Density of states near the Fermi level and lattice parameter a of crystals of space group P-6m2 that contain sulfur

Each row is one of 11 crystals of space group P-6m2 that contain sulfur. The columns give the density of states near the Fermi level and lattice parameter a. These were calculated in the unnamed plane-wave code with r2SCAN+D3(BJ).

| crystal | DOS within 0.2 eV of the Fermi level (states/eV per atom) | a (Å) |
|---|---|---|
| ReWS4 | 0.565 | 3.20 |
| ReMoS4 | 0.590 | 3.21 |
| NbWS4 | 0.444 | 3.25 |
| NbMoS4 | 0.448 | 3.25 |
| TiNbS4 | 0.473 | 3.33 |
| HfWS4 | 0.201 | 3.34 |
| HfMoS4 | 0.190 | 3.35 |
| ReWTe2S2 | 0.274 | 3.39 |
| ReSnS4 | 0.329 | 3.42 |
| NbWTe2S2 | 0.651 | 3.42 |
| TaSnS4 | 0.470 | 3.44 |

The lattice parameter a varies without a clear pattern as the density of states near the Fermi level changes.